Calculated maximum atomic spin moment and gap between filled and empty levels of point defects in crystals that contain boron

For 10 point defects in crystals that contain boron, the table gives the maximum atomic spin moment and gap between filled and empty levels as calculated with PBEsol in SIESTA. Before these calculations, the structures were relaxed with r2SCAN.

```
crystal  crystal structure                                      defect  max. spin moment of an atom (μB)  gap between filled and empty levels (eV)
Mg3BN3              P4/mmm  Mg vacancy (5-fold site), cell of 55 atoms                               0.4                                      0.00
LiSiBO4                I-4                  Sn-doped, cell of 35 atoms                               0.3                                      0.09
ZrBN2Cl              I-4m2                   C-doped, cell of 25 atoms                               0.6                                      0.57
Ga2B3N5                 Cm   N vacancy (site 2 of 5), cell of 29 atoms                               0.2                                      0.00
CrBO3                 R-3c                   P-doped, cell of 40 atoms                               2.8                                      0.88
B3BiO6                  C2   B vacancy (4-fold site), cell of 29 atoms                               0.7                                      0.39
BN             zinc blende                  Cd-doped, cell of 54 atoms                               0.1                                      0.00
B2O3                P3_121            F interstitial, cell of 46 atoms                               0.5                                      0.84
Al3B4N7                R3m                                     4.76% C                               0.5                                      0.00
CuBC4N4              P-43m                  In-doped, cell of 40 atoms                               0.3                                      0.00
```

The maximum atomic spin moment ranges from 0.1 μB for Cd-doped BN to 2.8 μB for P-doped CrBO3. The gap between filled and empty levels and the maximum atomic spin moment tend to rise together. Compare Sn-doped LiSiBO4 with Al3B4N7 with 4.76% C: the gap between filled and empty levels is 0.09 eV and 0.00 eV, so Sn-doped LiSiBO4 has the larger gap between filled and empty levels. The maximum atomic spin moment of Sn-doped LiSiBO4 (0.3 μB) is nevertheless smaller than that of Al3B4N7 with 4.76% C (0.5 μB).